### Results for crystals of three elements: basal-plane lattice thermal conductivity at 300 K and mean nearest-neighbour distance

The following table holds calculated basal-plane lattice thermal conductivity at 300 K and mean nearest-neighbour distance for 12 crystals of three elements. The calculations used PET-OMat-S and were run in UPET 0.3.1. Mean atomic masses are given by the formula of each crystal and are not calculated results.

| crystal | structure | mean atomic mass (u) | basal-plane lattice thermal conductivity at 300 K (W/(m K)) | mean nearest-neighbour distance (Å) |
|---|---|---|---|---|
| InTlS2 | P6_3/mmc | 95.83 | 1.1 | 2.82 |
| Al2InSb3 | P3m1 | 89.01 | 13.5 | 2.72 |
| LaLuO3 | P-6m2 | 72.38 | 7.6 | 2.30 |
| Al2CdSe4 | I-4 | 68.89 | 4.4 | 2.46 |
| Zn3Se2S | P3m1 | 64.36 | 11.4 | 2.42 |
| HfSnO4 | I4_1md | 60.20 | 13.6 | 2.09 |
| HgAs2O6 | P-31m | 49.60 | 8.2 | 1.93 |
| Al3InP4 | P-4m2 | 39.96 | 34.8 | 2.41 |
| YAlN2 | P3m1 | 35.98 | 15.7 | 2.01 |
| Mg2NF | I4_1/amd | 20.40 | 14.6 | 2.14 |
| B2PN | P3m1 | 16.65 | 35.3 | 1.70 |
| LiAlO2 | P4_12_12 | 16.48 | 14.2 | 1.82 |

On the whole, a higher mean atomic mass goes with a lower basal-plane lattice thermal conductivity at 300 K. The tendency does not hold for Al3InP4 and LiAlO2. Although Al3InP4 has a higher mean atomic mass (39.96 u, compared with 16.48 u), its basal-plane lattice thermal conductivity at 300 K is higher: 34.8 W/(m K) against 14.2 W/(m K). The 3 crystals that contain nitrogen have a mean basal-plane lattice thermal conductivity at 300 K of 21.9 W/(m K), the others one of 12.1 W/(m K). With 35.3 W/(m K), B2PN has the highest basal-plane lattice thermal conductivity at 300 K of all, while the basal-plane lattice thermal conductivity at 300 K of InTlS2, 1.1 W/(m K), is the lowest in the table.